Calculated elastic constant C12, lattice parameter a and elastic constant C11 of crystals of the CsCl type

Here we collect 10 crystals of the CsCl type and their elastic constant C12, lattice parameter a and elastic constant C11. Every value was calculated with PET-OMat-S, using UPET.

\begin{tabular}{lrrr}
\hline
crystal & C12 (GPa) & a (Å) & C11 (GPa) \\
\hline
BePd & 144 & 2.83 & 225.2 \\
FePt & 236 & 3.05 & 72.2 \\
PdSi & 156 & 3.06 & 185.8 \\
AlPd & 131 & 3.08 & 183.6 \\
RhGe & 174 & 3.08 & 128.7 \\
TaCu & 183 & 3.11 & 188.3 \\
LiAu & 65 & 3.12 & 29.7 \\
MnAu & 100 & 3.21 & 112.8 \\
GaAg & 65 & 3.29 & 37.7 \\
GdIn & 56 & 3.80 & 45.8 \\
\hline
\end{tabular}

The largest lattice parameter a in the table belongs to GdIn (3.80 Å), the smallest lattice parameter a to BePd (2.83 Å). On the whole, the elastic constant C12 and the lattice parameter a move in opposite directions: a higher elastic constant C12 tends to come with a smaller lattice parameter a.

TaCu and BePd do not follow this. The elastic constant C12 of TaCu is higher (183 GPa versus 144 GPa), but its lattice parameter a of 3.11 Å is larger than the 2.83 Å of BePd. Looking at the 3 crystals that contain palladium, their lattice parameter a averages 2.99 Å. The other crystals average 3.24 Å.